**Table of formation energy, mean nearest-neighbour distance and density for crystals of space group R3m that contain antimony**

The following formation energy, mean nearest-neighbour distance and density of 8 crystals of space group R3m that contain antimony were calculated with UPET 0.3.1 at the PET-OMat-S level.

```json
[
  {"crystal": "Ga4InSb5", "formation energy (eV/atom)": -0.12, "mean nearest-neighbour distance (Å)": 2.7063, "density (g/cm³)": 5.315},
  {"crystal": "Ga6InSb7", "formation energy (eV/atom)": -0.13, "mean nearest-neighbour distance (Å)": 2.7005, "density (g/cm³)": 5.313},
  {"crystal": "AlBSb2", "formation energy (eV/atom)": 0.31, "mean nearest-neighbour distance (Å)": 2.4089, "density (g/cm³)": 4.835},
  {"crystal": "Al2In2SbAs3", "formation energy (eV/atom)": -0.26, "mean nearest-neighbour distance (Å)": 2.5716, "density (g/cm³)": 4.678},
  {"crystal": "Al3In2Sb5", "formation energy (eV/atom)": -0.12, "mean nearest-neighbour distance (Å)": 2.7285, "density (g/cm³)": 4.676},
  {"crystal": "Na4Sb4Se7S", "formation energy (eV/atom)": -0.63, "mean nearest-neighbour distance (Å)": 2.9019, "density (g/cm³)": 4.630},
  {"crystal": "GaB3SbP3", "formation energy (eV/atom)": 0.03, "mean nearest-neighbour distance (Å)": 2.0986, "density (g/cm³)": 4.266},
  {"crystal": "AlSbP2", "formation energy (eV/atom)": -0.09, "mean nearest-neighbour distance (Å)": 2.4427, "density (g/cm³)": 3.297}
]
```

In general, the mean nearest-neighbour distance is smaller where the formation energy is higher. Compare Al3In2Sb5 with Al2In2SbAs3: the formation energy is -0.12 eV/atom against -0.26 eV/atom, while the mean nearest-neighbour distance is 2.7285 Å against 2.5716 Å, so the mean nearest-neighbour distance of Al3In2Sb5 is larger despite its higher formation energy.